### Point defects in crystals that contain sulfur and their defect formation energy and gap between filled and empty levels

Listed here are 15 point defects in crystals that contain sulfur with their defect formation energy and gap between filled and empty levels, calculated with r2SCAN in VASP 6.6.1.

| crystal | crystal structure | defect | defect formation energy (eV) | gap between filled and empty levels (eV) |
|---|---|---|---|---|
| SrS2 | I4/mcm | S interstitial, cell of 25 atoms | 1.66 | 1.7 |
| Zr2Sn2SeS7 | Cm | Se interstitial, cell of 25 atoms | 0.84 | 0.4 |
| MgCdS2 | R-3m | Mg-on-Cd antisite, cell of 28 atoms | -1.92 | 2.1 |
| ZrTiSn2S8 | C2/m | Sn interstitial, cell of 25 atoms | -0.26 | 0.0 |
| SnPbSeS | Pmm2 | Pb-on-Sn antisite, cell of 32 atoms | -0.54 | 0.0 |
| MgZnCd2S4 | P3m1 | S vacancy (next to 1 Mg and 3 Zn), cell of 31 atoms | 4.24 | 1.6 |
| Pb3SeS2 | C2/m | S vacancy (site 1 of 3), cell of 35 atoms | 2.59 | 0.4 |
| ZnHgS2 | P3m1 | Zn-on-Hg antisite, cell of 36 atoms | -1.69 | 0.9 |
| CoSbS | P2_13 | Co vacancy, cell of 23 atoms | 2.42 | 0.0 |
| Zn2Hg2SeS3 | P3m1 | S vacancy (next to 1 Hg and 3 Zn), cell of 31 atoms | 2.10 | 0.5 |
| GeSnSeS | R3m | Se-on-S antisite, cell of 28 atoms | 0.03 | 0.4 |
| Mg2SeS | R3m | S vacancy (site 2 of 2), cell of 31 atoms | 4.95 | 1.8 |
| PdS | P4_2/m | Pd vacancy (site 1 of 3), cell of 31 atoms | 2.66 | 0.0 |
| ZnCd3Te2S2 | Cmm2 | Cd vacancy (site 1 of 2), cell of 31 atoms | 2.65 | 0.7 |
| TiSn3SeS7 | Cm | S interstitial, cell of 25 atoms | 0.77 | 0.6 |

For the 3 crystals that contain magnesium, the mean gap between filled and empty levels is 1.8 eV, against 0.5 eV for the rest. Across the table, the gap between filled and empty levels does not predict the defect formation energy in any clear way. All defects are neutral, and their energies refer to exchange of atoms with the pure elements.